Point defects in crystals that contain silicon: maximum atomic spin moment and distance to the site's neighbours

Here we compare 9 point defects in crystals that contain silicon. For each, the table gives the maximum atomic spin moment and distance to the site's neighbours. These were calculated with PBE, using GPAW.

```
crystal     crystal structure                                                                defect  max. spin moment of an atom (μB)  mean distance to neighbours (Å)
SiGe              zinc blende                                            Mn-doped, cell of 32 atoms                              3.19                             2.45
TiPtSi           half-Heusler                                                                25% Mn                              3.42                             2.57
Si3N4                   I-43d                                                              16.7% Al                              0.06                             1.85
YNbSi2O8                  I-4                                             B-doped, cell of 24 atoms                              0.13                             1.51
Si                    diamond                                            Mn-doped, cell of 54 atoms                              2.98                             2.39
Si3Ge3N8                  P-6                                             C-doped, cell of 28 atoms                              0.24                             1.87
SiGeO4                    I-4  In-doped, +2.25% biaxial strain in the (001) plane, cell of 24 atoms                              0.11                             2.03
HfSiO4                  F-43m                                            Ag-doped, cell of 24 atoms                              0.12                             1.96
Co2Ni2SiGe                 Pm                                                                25% Au                              0.26                             2.71
```

A larger distance to the site's neighbours usually means a larger maximum atomic spin moment in this table. The link is a tendency, not an exact one. In-doped SiGeO4 and B-doped YNbSi2O8 do not fit the tendency. In-doped SiGeO4 has a larger distance to the site's neighbours (2.03 Å, against 1.51 Å for B-doped YNbSi2O8). Its maximum atomic spin moment is smaller all the same (0.11 μB, against 0.13 μB).